# Density, net spin moment per atom and lattice parameter a calculated for crystals of the CsCl type that contain manganese

We calculated the density, net spin moment per atom and lattice parameter a of 8 crystals of the CsCl type that contain manganese with r2SCAN in VASP. The table gives the values.

| crystal | density (g/cm³) | net moment per atom (μB) | a (Å) |
|---|---|---|---|
| MnPt | 13.8 | 2.3 | 3.113 |
| MnAu | 12.6 | 2.2 | 3.210 |
| MnRu | 9.6 | 1.6 | 2.997 |
| MnRh | 9.5 | 2.1 | 3.025 |
| MnCo | 8.2 | 2.0 | 2.843 |
| MnCd | 7.6 | 2.1 | 3.317 |
| MnAl | 4.9 | 1.6 | 3.025 |
| MgMn | 3.7 | 0.0 | 3.283 |

Crystals with a larger net spin moment per atom mostly had a higher density as well. The tendency did not hold for MnCd and MnRu. Although the net spin moment per atom of MnCd was larger (2.1 μB, compared with 1.6 μB), its density came out lower (7.6 g/cm³, compared with 9.6 g/cm³). The density ranged from 3.7 g/cm³ for MgMn to 13.8 g/cm³ for MnPt, so these two crystals had the lowest and the highest density in the set.